This table gives calculated values of the elastic constant C12 and elastic constant C13 for 15 crystals of space group R-3m, with every calculation done in MACE 0.3.16 at the MACE-MPA-0 level.

| crystal | C12 (GPa) | C13 (GPa) |
|---|---|---|
| Pb7Se5S2 | 26.3 | 35.44 |
| Ge7Se5S2 | 34.5 | 51.49 |
| Cd2AsCl | 40.1 | 26.64 |
| LaMgPO | 64.2 | 58.90 |
| ZrNiSi4 | 67.7 | 66.82 |
| Mg5Cd2O7 | 85.8 | 80.34 |
| AlGaAg2O4 | 85.9 | 66.64 |
| Zn12WMo | 89.7 | 77.09 |
| Li3NbGa3O8 | 90.1 | 32.52 |
| ScNbC2 | 103.2 | 132.56 |
| FeCoSi4 | 129.9 | 113.24 |
| Hf2Ti2C3N | 141.0 | 146.03 |
| Zr2Hf3N5 | 172.0 | 191.47 |
| Zr3Ta5C8 | 188.8 | 218.82 |
| IrMo | 212.3 | 189.36 |

Of all the crystals in the table, IrMo has the highest elastic constant C12 at 212.3 GPa, while Pb7Se5S2 has the lowest elastic constant C12 at 26.3 GPa. In most cases, the crystals with a higher elastic constant C12 are also the ones whose elastic constant C13 is higher, so the two properties tend to rise together. Not all crystals fit this pattern, as the case of Li3NbGa3O8 and ZrNiSi4 shows: the elastic constant C12 of Li3NbGa3O8 is higher (90.1 GPa against 67.7 GPa), while its elastic constant C13 is lower (32.52 GPa against 66.82 GPa). Another case that goes against the trend involves Cd2AsCl and Pb7Se5S2, where the elastic constant C12 of Cd2AsCl (40.1 GPa) is higher than that of Pb7Se5S2 (26.3 GPa), while the elastic constant C13 of Cd2AsCl, at 26.64 GPa, is lower than that of Pb7Se5S2, at 35.44 GPa. Among the 3 crystals that contain carbon, the elastic constant C12 averages 144.3 GPa, whereas the other crystals average 91.5 GPa.

It should be kept in mind that calculations of this kind do not show whether all of these crystals can actually be made, and some of them exist only on paper.